### Calculated density of states near the Fermi level and distance to the site's neighbours for point defects in crystals that contain selenium

This table holds density of states near the Fermi level and distance to the site's neighbours of 8 point defects in crystals that contain selenium, each computed with LDA using SIESTA.

| crystal | crystal structure | defect | DOS within 0.4 eV of the Fermi level (states/eV per atom) | mean distance to neighbours (Å) |
|---|---|---|---|---|
| NbInTe2Se2 | P2/m | 12.5% I | 0.43 | 3.013 |
| PtSe2 | – | 25% Bi, sheet | 0.21 | 2.815 |
| TiSnSe4 | – | 25% In, sheet | 0.35 | 2.733 |
| NbWSe2S2 | P-6m2 | 25% Br | 0.24 | 2.609 |
| Cu3Se2 | P-42_1m | 12.5% Cl | 0.49 | 2.507 |
| TaSe2 | CdI2 type | 11.1% Al, −3% biaxial strain in the (0001) plane | 0.47 | 2.487 |
| Ta3MoSe8 | Cm | 12.5% P | 0.58 | 2.423 |
| NbSe2 | – | 4.17% P, sheet | 0.59 | 2.422 |

The density of states near the Fermi level ranges from 0.21 states/eV per atom for PtSe2 with 25% Bi to 0.59 states/eV per atom for NbSe2 with 4.17% P. Where the density of states near the Fermi level is higher, the distance to the site's neighbours is smaller in most cases. The comparison between NbInTe2Se2 with 12.5% I and NbWSe2S2 with 25% Br breaks the pattern. The density of states near the Fermi level is 0.43 states/eV per atom for NbInTe2Se2 with 12.5% I and 0.24 states/eV per atom for NbWSe2S2 with 25% Br, but the distance to the site's neighbours of NbInTe2Se2 with 12.5% I, 3.013 Å, is larger than the 2.609 Å found for NbWSe2S2 with 25% Br.